**The defect formation energy and outward shift of the neighbours of point defects in crystals that contain magnesium from calculation**

Here we turn to 9 point defects in crystals that contain magnesium. Their defect formation energy and outward shift of the neighbours, as listed in the table, come from calculations with MACE-MPA-0 performed in MACE.

| crystal | crystal structure | defect | defect formation energy (eV) | mean outward shift of neighbours (Å) |
|---|---|---|---|---|
| MgZnCdTe3 | P3m1 | Cd vacancy, cell of 23 atoms | 1.74 | -0.23 |
| MgZn3O4 | Pm | Zn vacancy (site 2 of 3), cell of 31 atoms | 4.31 | 0.21 |
| Mg2ZnHgO4 | Amm2 | Mg vacancy, cell of 31 atoms | 6.42 | 0.29 |
| Mg2SiGeO6 | R3 | Ge-on-Mg antisite (site 2 of 2), cell of 40 atoms | 5.35 | 0.10 |
| Mg4Ag3Au | Im-3m | Mg-on-Au antisite, cell of 64 atoms | 1.21 | 0.11 |
| Mg2SiGeN4 | Pc | Si-on-Ge antisite, cell of 32 atoms | -2.37 | -0.10 |
| MgZnGe2O6 | R3 | Zn-on-Ge antisite (site 2 of 2), cell of 40 atoms | 3.58 | 0.13 |
| Mg5CdO6 | C2/m | Mg vacancy (site 2 of 3), cell of 35 atoms | 5.54 | 0.16 |
| SrMg2Sb2 | P-3m1 | Sb-on-Mg antisite, cell of 30 atoms | 1.95 | 0.12 |

The defect formation energy ranges from -2.37 eV for the Si-on-Ge antisite in Mg2SiGeN4 to 6.42 eV for the Mg vacancy in Mg2ZnHgO4. Where the outward shift of the neighbours is larger, the defect formation energy is usually higher too. The tendency is not without exceptions. Thus the Zn-on-Ge antisite in MgZnGe2O6 has a larger outward shift of the neighbours than the Ge-on-Mg antisite in Mg2SiGeO6 (0.13 Å against 0.10 Å), yet its defect formation energy is lower: 3.58 eV compared with 5.35 eV. The 5 crystals that contain oxygen have a mean defect formation energy of 5.04 eV, compared with 0.63 eV for the rest. All defects considered here are neutral. Their energies are given for atoms exchanged with the pure elements.